**Table of elastic constant C12 and volume per atom for crystals that contain lithium**

We calculated the elastic constant C12 and volume per atom of 13 crystals that contain lithium with CHGNet 0.3.0, using the chgnet package, and list them in the following table.

```
crystal,structure,C12 (GPa),volume per atom (Å³)
LiIn,CsCl type,31,19.6
LiAg,CsCl type,39,16.3
Li2SnO2,P-3m1,65,11.5
LiCrS2,P-3m1,51,16.0
LiGa2Pt,Heusler,101,14.7
LiTaO3,R3c,47,10.9
LiGa,Fd-3m,22,15.4
LiZnAs,half-Heusler,34,17.8
LiPb,CsCl type,31,22.6
LiZnP,half-Heusler,45,15.7
Li2TiMoO6,R3,75,11.0
LiInTe2,I-42d,31,33.8
LiCd,Fd-3m,29,19.1
```

A higher elastic constant C12 mostly goes with a smaller volume per atom, though not in every case. Exceptions exist. One is LiZnAs, whose elastic constant C12 of 34 GPa is higher than the 22 GPa of LiGa, while its volume per atom of 17.8 Å³ is larger than the 15.4 Å³ of LiGa. The mean elastic constant C12 is 62 GPa among the 3 crystals that contain oxygen and 41 GPa among the rest.